## Crystals that contain palladium compared by formation energy, maximum atomic spin moment and density

None of the values in this table are measured. The formation energy, maximum atomic spin moment and density of these 8 crystals that contain palladium come from PBEsol calculations carried out in the unnamed plane-wave code. The mean atomic mass in the table is not a calculated result. It follows directly from the chemical formula.

```
crystal      structure  formation energy (eV/atom)  mean atomic mass (u)  max. spin moment of an atom (μB)  density (g/cm³)
FePd6Pt           Cmcm                     −0.0546                 111.2                               3.3           12.864
CoNiPd2Pt2        P4mm                     −0.0445                 120.1                               2.1           14.811
Fe5Ni2Pd2Pt       P4mm                     −0.0444                  80.5                               2.9           10.829
Ni6PdPt         P4/mmm                     −0.0151                  81.7                               0.8           11.690
Fe12PdPt3       I4/mmm                      0.0003                  85.1                               2.6           11.442
Mn2ZnPd         P4/mmm                      0.0301                  70.4                               3.4            8.562
Co5Pd            P-3m1                      0.0617                  66.8                               1.8            9.895
NiPd              Imma                      0.0645                  82.6                               0.9           10.807
```

The density runs from 8.562 g/cm³ for Mn2ZnPd up to 14.811 g/cm³ for CoNiPd2Pt2. On the whole, density and mean atomic mass move in the same direction here. Crystals with a higher density mostly show a higher mean atomic mass.

A counterexample is Fe5Ni2Pd2Pt, which has a higher density than NiPd (10.829 g/cm³ against 10.807 g/cm³) and still a mean atomic mass that is lower (80.5 u against 82.6 u). In these notes, density always means mean atomic mass over volume per atom. The conversion is simple: mass in u, volume in Å³, and a factor of 1.6605 for g/cm³. It helps to group the crystals. Those that contain platinum, 5 in all, have a mean density of 12.327 g/cm³, while the others come to 9.755 g/cm³.